For 8 sheets that contain germanium, the table gives the effective electron mass, ionisation energy, minimum direct gap and mean nearest-neighbour distance, as calculated with rev-vdW-DF2 in VASP.

| crystal | form | electron mass (mₑ) | ionisation energy (eV) | minimum direct gap (eV) | mean nearest-neighbour distance (Å) |
|---|---|---|---|---|---|
| Ge3Sb2O9 | 2 layers | 1.783 | 5.803 | 3.511 | 1.79 |
| GeSiO3 | 2 layers | 1.030 | 5.667 | 3.769 | 1.83 |
| GeO | 5 layers | 0.363 | 5.048 | 1.361 | 2.08 |
| Ge2BrN | single layer | 0.282 | 5.547 | 1.201 | 2.18 |
| GeS | 4 layers | 1.669 | 5.069 | 1.313 | 2.45 |
| GeI2 | single layer | 0.232 | 6.038 | 2.509 | 3.02 |
| GeBiSbTe4 | 2 layers | 0.094 | 4.879 | 0.491 | 3.02 |
| GeSnBi4Te8 | 2 layers | 0.097 | 5.093 | 0.551 | 3.06 |

- The ionisation energy is highest for GeI2 (6.038 eV) and lowest for GeBiSbTe4 (4.879 eV).
- Minimum direct gap and ionisation energy mostly rise together: a larger minimum direct gap usually means a higher ionisation energy.
- Counterexample: GeSiO3 and GeI2. Minimum direct gap: 3.769 eV and 2.509 eV. Ionisation energy: 5.667 eV and 6.038 eV. So GeSiO3 has the larger minimum direct gap and yet the lower ionisation energy.